Computed outward shift of the neighbours and gap between filled and empty levels of point defects in crystals that contain magnesium

Below are the outward shift of the neighbours and gap between filled and empty levels of 10 point defects in crystals that contain magnesium. All values come from r2SCAN calculations run in the unnamed code.

```
crystal      crystal structure                                                      defect  mean outward shift of neighbours (Å)  gap between filled and empty levels (eV)
Mg2TeS                    P3m1         Mg vacancy (next to 1 S and 3 Te), cell of 35 atoms                                 -0.22                                      0.00
MgCd5Se6                  P3m1                  Cd vacancy (site 4 of 5), cell of 47 atoms                                 -0.16                                      0.00
MgAl2O4                 spinel                                Mg vacancy, cell of 27 atoms                                  0.11                                      0.40
MgS                  rock salt                                 S vacancy, cell of 53 atoms                                 -0.07                                      1.72
MgZn6Te2Se5                R3m                  Se vacancy (site 4 of 5), cell of 41 atoms                                 -0.03                                      0.97
MgF2                    rutile                                Mg vacancy, cell of 23 atoms                                  0.17                                      0.00
MgZn2Cd3O6                P3m1                   O vacancy (site 3 of 6), cell of 35 atoms                                 -0.10                                      0.10
MgZnSeS                   P3m1        Se vacancy (next to 1 Mg and 3 Zn), cell of 47 atoms                                 -0.18                                      1.61
Mg2ZnCdTe4                  Cm  Te vacancy (next to 1 Cd, 2 Mg and 1 Zn), cell of 31 atoms                                 -0.16                                      1.74
MgZnSiO4                  Imma                                Si vacancy, cell of 27 atoms                                  0.31                                      0.00
```

The 3 crystals that contain oxygen have a mean gap between filled and empty levels of 0.17 eV, compared with 0.86 eV for the others. For this set of crystals, knowing the outward shift of the neighbours tells us little about the gap between filled and empty levels.